### Computed band gap and formation energy for crystals that contain scandium

For 11 crystals that contain scandium, the band gap and formation energy given here were obtained from PBEsol calculations carried out with SIESTA.

```
crystal	band gap (eV)	formation energy (eV/atom)
CaScFe4 (F-43m)	0.0	0.06
La2ScTl9 (P-3m1)	0.0	-0.30
SrScSi2Sn2 (Amm2)	0.0	-0.32
ScNbSiGeTe8 (Cm)	0.0	-0.39
La2ScIn9 (P-3m1)	0.0	-0.45
RbScNiN2 (P-4m2)	0.0	-0.77
Sc3Ga2N5 (I4/mmm)	0.3	-1.47
YSc3AlN5 (Cm)	0.2	-2.01
ScAl2BiO6 (R3)	2.8	-2.75
NaScO2 (R-3m)	4.0	-3.05
Y2ScAlO6 (P4/mmm)	2.4	-3.32
```

In general, a higher formation energy goes along with a smaller band gap in this set. Sc3Ga2N5 and YSc3AlN5 go against this: Sc3Ga2N5 has the higher formation energy of the two (-1.47 eV/atom against -2.01 eV/atom), yet its band gap is larger (0.3 eV against 0.2 eV). At one end of the range stands CaScFe4, whose formation energy of 0.06 eV/atom is the highest in the table, and at the other end Y2ScAlO6, with -3.32 eV/atom. Measured band gaps are usually larger than the ones PBEsol gives.